Below are calculated values of the volume per atom, elastic constant C12 and density for 11 crystals that contain platinum, obtained with PET-MAD-S 1.6+D3(BJ) in UPET 0.3.1.

| crystal | volume per atom (Å³) | C12 (GPa) | density (g/cm³) |
|---|---|---|---|
| HfPtGe (half-Heusler) | 18.88 | 139 | 13.084 |
| HfPtSi (half-Heusler) | 18.37 | 141 | 12.101 |
| ZrPtGe (half-Heusler) | 19.34 | 123 | 10.273 |
| Ti2Pt2SiGe (P-4m2) | 16.92 | 103 | 9.595 |
| Ti2PdPtSiGe (P-4m2) | 16.79 | 92 | 8.209 |
| PdPt3S8 (R-3m) | 18.93 | 56 | 6.930 |
| Pt3SnS8 (P-3m1) | 19.65 | 46 | 6.762 |
| PtSn3S8 (P-3m1) | 21.71 | 42 | 5.149 |
| CdPtCl6 (R-3m) | 29.90 | 5 | 3.612 |
| Rb4TiPtH12 (P-3m1) | 15.26 | 13 | 3.609 |
| Rb4TiPtCl12 (P-3m1) | 26.66 | 13 | 3.495 |

Of all the crystals listed, HfPtSi has the highest elastic constant C12 (141 GPa) and CdPtCl6 the lowest (5 GPa). As a rule, though not in every case, the crystals with a higher density are also those with a higher elastic constant C12. CdPtCl6 and Rb4TiPtCl12 go against this tendency: with a density of 3.612 g/cm³, CdPtCl6 exceeds Rb4TiPtCl12 (3.495 g/cm³) in this respect, yet its elastic constant C12, 5 GPa, is lower than that of Rb4TiPtCl12, 13 GPa.